I ran PET-MAD-S 1.6+D3(BJ) calculations in UPET for 12 crystals that contain cadmium, and the table gives the density and volume per atom that came out of them. The column for mean atomic mass needs no calculation. It follows from the formula of each crystal.

```
crystal     structure  density (g/cm³)  volume per atom (Å³)  mean atomic mass (u)
MgZn2CdTe4         Pm              5.3                 30.71                    97
Zn4CdSe4S        Imm2              5.3                 22.79                    72
Cd2TeSe          Ima2              5.7                 31.42                   108
CdHg2S3            Cm              6.6                 25.48                   102
CdS          wurtzite              4.8                 24.97                    72
SrCdI2F2         R-3m              5.2                 25.94                    82
MgCdSeS           R3m              4.1                 25.30                    62
Cd4HgTe5         Imm2              6.2                 34.57                   129
Cd4Se3S         P-43m              5.4                 27.47                    90
ZnCd2S3         I-4m2              4.7                 22.92                    64
CdI2            P-3m1              5.7                 35.55                   122
CdTe           P6_222              6.5                 30.71                   120
```

As a tendency, the mean atomic mass and the volume per atom rise together in this table. The tendency does not hold for Zn4CdSe4S and MgCdSeS. The mean atomic mass of Zn4CdSe4S is 72 u and that of MgCdSeS is 62 u, but the volume per atom of Zn4CdSe4S, 22.79 Å³, is smaller than the 25.30 Å³ of MgCdSeS.

The largest volume per atom in the table belongs to CdI2, at 35.55 Å³, and the smallest to Zn4CdSe4S, at 22.79 Å³. Of the crystals in the table, 6 contain sulfur. Their mean volume per atom is 24.82 Å³, while the others average 31.48 Å³.